This table summarises the transverse speed of sound and estimated Vickers hardness of 10 crystals that contain antimony. Each value comes from a PBE+D3 calculation run in SIESTA 5.4.2.

| crystal | structure | transverse speed of sound (km/s) | estimated Vickers hardness (GPa) |
|---|---|---|---|
| AlIn2Sb3 | I-4m2 | 2.13 | 3.50 |
| AlSb | zinc blende | 2.73 | 4.63 |
| Ga3SbP2 | I-4m2 | 2.93 | 5.99 |
| AlGaSbAs | P3m1 | 2.72 | 5.13 |
| InSb | zinc blende | 1.89 | 2.95 |
| Al3GaSb4 | P-43m | 2.64 | 4.67 |
| AlGa3Sb4 | P-43m | 2.46 | 4.62 |
| AlGaSbP | P3m1 | 2.96 | 5.48 |
| GaSb | zinc blende | 2.37 | 4.54 |
| Ga3SbAs2 | I-4m2 | 2.63 | 5.40 |

There is a broad tendency for a higher transverse speed of sound to go with a higher estimated Vickers hardness. For AlSb and Ga3SbAs2 the pattern is reversed: AlSb has the higher transverse speed of sound (2.73 km/s vs 2.63 km/s) but the lower estimated Vickers hardness (4.63 GPa vs 5.40 GPa).

In the series AlSb 2.73 km/s, GaSb 2.37 km/s, InSb 1.89 km/s, where only one element changes down a group, the transverse speed of sound falls at every step. Of the crystals listed, AlGaSbP has the highest transverse speed of sound (2.96 km/s) and InSb the lowest (1.89 km/s). The 7 crystals that contain gallium have a mean transverse speed of sound of 2.67 km/s, compared with 2.25 km/s for the rest.